# Data set of crystals that contain cobalt: mean nearest-neighbour distance, transverse speed of sound and formation energy

The table below gives mean nearest-neighbour distance, transverse speed of sound and formation energy for 14 crystals that contain cobalt, calculated with PBEsol using VASP 6.6.1.

| crystal | structure | mean nearest-neighbour distance (Å) | transverse speed of sound (km/s) | formation energy (eV/atom) |
|---|---|---|---|---|
| MnCoB4 | Pmm2 | 1.877 | 5.37 | -0.31 |
| Al5Co | P2/m | 2.593 | 4.01 | -0.13 |
| CoNiRu2 | Pmmm | 2.547 | 3.68 | 0.16 |
| TiTaCo6 | P-6m2 | 2.439 | 3.37 | -0.26 |
| FeCo | CsCl type | 2.424 | 3.37 | -0.03 |
| Co2WMo | Cmmm | 2.605 | 3.20 | 0.00 |
| Co2NiPt | P4/mmm | 2.531 | 3.05 | -0.06 |
| Fe2CoNi | Pmmm | 2.472 | 2.93 | 0.01 |
| Co2NiAg | P4/mmm | 2.529 | 2.87 | 0.33 |
| CoCu3 | Cmmm | 2.445 | 2.74 | 0.12 |
| Ti3Co4Pt | R-3m | 2.397 | 2.64 | -0.49 |
| Co2CuAg | P-6m2 | 2.521 | 2.59 | 0.35 |
| CdCoO2 | P4/mmm | 2.226 | 2.27 | -0.62 |
| ThCo2 | cubic Laves | 2.660 | 1.80 | -0.24 |

In this table the transverse speed of sound and the mean nearest-neighbour distance show no clear relation. MnCoB4 has the highest transverse speed of sound in the table, at 5.37 km/s. The lowest transverse speed of sound belongs to ThCo2, at 1.80 km/s.